### Point defects in crystals that contain barium and their change in volume per atom and gap between filled and empty levels

So what's in the table: 6 point defects in crystals that contain barium, with change in volume per atom and gap between filled and empty levels for each, worked out using rev-vdW-DF2 in CP2K.

| crystal | crystal structure | defect | change in volume (%) | gap between filled and empty levels (eV) |
|---|---|---|---|---|
| BaH2 | Pnma | Sr-doped, cell of 24 atoms | −2.5 | 2.80 |
| Ba2HfTiO6 | Fm-3m | Zr-doped, cell of 40 atoms | 0.5 | 2.30 |
| BaSi2 | Pnma | Pd-doped, cell of 24 atoms | −1.7 | 0.10 |
| BaB6 | Pm-3m | Sr-doped, cell of 28 atoms | −1.4 | 0.00 |
| BaTiO3 | Amm2 | Y-doped, cell of 40 atoms | −2.8 | 0.00 |
| Ba2ZrSnO6 | P4/mmm | Sb-doped, cell of 40 atoms | 1.2 | 0.00 |

The range of change in volume per atom runs from −2.8 % for Y-doped BaTiO3 up to 1.2 % for Sb-doped Ba2ZrSnO6. As far as this table goes, change in volume per atom and gap between filled and empty levels look unrelated.